## Crystals of two elements: band gaps

We calculated the band gaps of 10 crystals of two elements. The method was HSE06, and the program was VASP 6.6.1. The geometries used here come from an earlier relaxation with r2SCAN. The mean atomic mass is derived from the formula of each crystal. It is not an output of the calculations.

| crystal | structure | band gap (eV) | mean atomic mass (u) |
|---|---|---|---|
| HgO | CsCl type | 0.00 | 108.29 |
| Al3Ru2 | I4/mmm | 0.00 | 56.62 |
| AuPd | Fd-3m | 0.00 | 151.69 |
| NiSe | NiAs type | 0.00 | 68.83 |
| BaSi2 | P4_332 | 0.39 | 64.50 |
| SiGe9 | I-4m2 | 0.91 | 68.18 |
| FeB2 | Pnma | 1.20 | 25.82 |
| V2O5 | C2/c | 2.54 | 25.98 |
| Ta2O5 | Cmmm | 3.57 | 63.13 |
| ZrO2 | Pca2_1 | 5.52 | 41.07 |

- 4 crystals in the table contain oxygen. Their mean band gap is 2.91 eV. The remaining crystals average 0.42 eV.
- There is an inverse tendency between band gap and mean atomic mass. Crystals with a larger band gap mostly show a lower mean atomic mass.
- The trend does not hold for SiGe9 and Al3Ru2. SiGe9 has a larger band gap than Al3Ru2 (0.91 eV and 0.00 eV). Its mean atomic mass of 68.18 u is still higher than the 56.62 u of Al3Ru2.